## Mean nearest-neighbour distance and density for a set of crystals that contain ruthenium

The entries in the table are the mean nearest-neighbour distance and density of 11 crystals that contain ruthenium, computed with PET-OMat-S in UPET. The column with the mean atomic mass is taken from the formula of each crystal rather than computed.

| crystal | structure | mean nearest-neighbour distance (Å) | mean atomic mass (u) | density (g/cm³) |
|---|---|---|---|---|
| RuRe3 | P2_1/m | 2.705 | 164.93 | 18.52 |
| IrRu | C2/m | 2.693 | 146.64 | 17.23 |
| FeRu2Sn3 | Imma | 2.676 | 102.35 | 8.68 |
| Co3Rh3Ru2 | P3m1 | 2.585 | 85.96 | 10.98 |
| CoNi8Ru3 | Pmmm | 2.530 | 69.31 | 9.86 |
| TiCoRu3Si10 | R3m | 2.412 | 46.06 | 5.09 |
| Ce2AlRuO6 | P4/mmm | 2.053 | 50.43 | 7.23 |
| Cr2FeRuN | P4/mmm | 2.036 | 54.98 | 8.48 |
| Ca2LiRuO6 | I4/m | 2.011 | 28.42 | 4.16 |
| CoRuO3 | R3c | 1.993 | 41.60 | 6.55 |
| Ta2CrRuN4 | P3m1 | 1.945 | 71.37 | 9.66 |

The largest mean nearest-neighbour distance in the table belongs to RuRe3 (2.705 Å), the smallest to Ta2CrRuN4 (1.945 Å). If the crystals are compared in pairs, the one with the larger mean nearest-neighbour distance mostly has the higher mean atomic mass too.

An exception is found in TiCoRu3Si10 and Ta2CrRuN4, where the crystal with the larger mean nearest-neighbour distance, TiCoRu3Si10 (2.412 Å against 1.945 Å), has the lower mean atomic mass, 46.06 u against 71.37 u. RuRe3 and FeRu2Sn3 have nearly the same mean nearest-neighbour distance (2.705 Å and 2.676 Å), but clearly different values of mean atomic mass, 164.93 u and 102.35 u.

A calculation of this kind does not establish that a crystal can be made, and some of the crystals considered here exist only on paper.